# Change in volume per atom and distance to the site's neighbours of selected point defects in crystals that contain titanium

For 10 point defects in crystals that contain titanium we give the change in volume per atom and distance to the site's neighbours. All values were computed with PBE using the unnamed plane-wave code.

```
crystal     crystal structure                      defect  change in volume (%)  mean distance to neighbours (Å)
Zr4HfTiN6                  Cm                    8.33% Se                   6.1                             2.51
Ti3WO8                   Cmmm  Cl-doped, cell of 24 atoms                   5.0                             2.42
TiVSiGe                  Pmm2                      25% In                   4.3                             2.84
Hf2Ti4C3N3                 C2   B-doped, cell of 36 atoms                   0.9                             2.24
Hf3TiN2                    Cc  Nb-doped, cell of 36 atoms                   0.2                             2.20
Hf3Ti2N5                 R-3m                    8.33% Zr                   0.2                             2.28
Ba2ZrTiO6                Amm2  Ga-doped, cell of 40 atoms                   0.0                             1.95
TiWSi2                  P-6m2  Mn-doped, cell of 36 atoms                  -1.1                             2.47
HfTiSi2                P2_1/m   V-doped, cell of 32 atoms                  -1.5                             2.63
ZrTi2Pb3O9               P4mm  Bi-doped, cell of 30 atoms                  -5.7                             2.33
```

No consistent trend connects the change in volume per atom with the distance to the site's neighbours in the table. The largest change in volume per atom belongs to Zr4HfTiN6 with 8.33% Se (6.1 %) and the smallest to Bi-doped ZrTi2Pb3O9 (-5.7 %).